We calculated the change in volume per atom and distance to the site's neighbours of 9 point defects in crystals that contain tungsten with PBE+D3(BJ) as implemented in VASP 6.6.1, and the values are collected in the table.

| crystal | crystal structure | defect | change in volume (%) | mean distance to neighbours (Å) |
|---|---|---|---|---|
| HfTaW2Se8 | P-6m2 | 12.5% P | −2.84 | 2.641 |
| WMo3Te4S4 | Pm | 12.5% P | −1.15 | 2.414 |
| VWS4 | P-6m2 | 6.25% P | −0.92 | 2.422 |
| WMoSeS3 | P3m1 | 16.7% P | −0.69 | 2.428 |
| WMoSe2S2 | P-6m2 | 25% As, +1.5% biaxial strain in the (0001) plane | −0.44 | 2.579 |
| TaWS4 | P-6m2 | 6.25% Cl | 0.32 | 2.538 |
| WS2 | P6_3/mmc | Ta-doped, cell of 24 atoms | 0.43 | 2.434 |
| W2TeSe3 | P3m1 | Ta-doped, cell of 24 atoms | 0.47 | 2.573 |
| WMoO4 | P-6m2 | 6.25% Cl | 5.44 | 2.472 |

With 5.44 %, WMoO4 with 6.25% Cl showed the largest change in volume per atom of all entries. At the other end, the change in volume per atom of HfTaW2Se8 with 12.5% P was −2.84 %. The data gave no indication that the change in volume per atom and the distance to the site's neighbours were related.